Calculations with GPAW at the PBEsol level supply the mean nearest-neighbour distance and ionisation energy of the 13 films that contain zirconium assembled in the table.

```
crystal	crystal structure	film	mean nearest-neighbour distance (Å)	ionisation energy (eV)
SrZrPI(11-20)	R3m	8.1 Å	2.711	2.44
ZrSiC2(11-20)	R3m	6.6 Å	1.924	3.66
ZrPtGe(110)	half-Heusler	4.3 Å	2.549	4.08
ZrHfSe2O2(010)	–	7 Å, Se at the surface	2.226	4.49
ZrCdN2(10-10)	R-3m	3.8 Å	2.136	4.53
Zr2HfS6(11-20)	P-3m1	9.4 Å	2.487	5.13
Zr3Se2O4(001)	–	8 Å, Se at the surface	2.167	5.87
ZrO2(100)	P4_2/nmc	7.2 Å	2.001	5.91
ZrTiO4(001)	C2/m	7.2 Å	1.925	6.26
ZrHfO4(001)	P2_1/c	10.7 Å	2.008	6.58
ZrSiGe2O8(010)	Cmmm	9.6 Å	1.831	6.92
ZrGeO4(001)	I4_1/a	5.3 Å	1.843	7.44
ZrSiO4(001)	I4_1/a	10.5 Å	1.742	7.45
```

The highest ionisation energy in the set belongs to ZrSiO4(001) (7.45 eV), and the lowest to SrZrPI(11-20) (2.44 eV). Taken together, the entries show the mean nearest-neighbour distance falling as the ionisation energy grows in most cases, so that a higher ionisation energy mostly goes with a smaller mean nearest-neighbour distance. A counterexample is provided by Zr3Se2O4(001), whose ionisation energy is higher than that of ZrSiC2(11-20) (5.87 eV against 3.66 eV) while its mean nearest-neighbour distance is larger (2.167 Å against 1.924 Å). Averaged over the 8 crystals that contain oxygen, the ionisation energy is 6.37 eV, while the other crystals average 3.97 eV.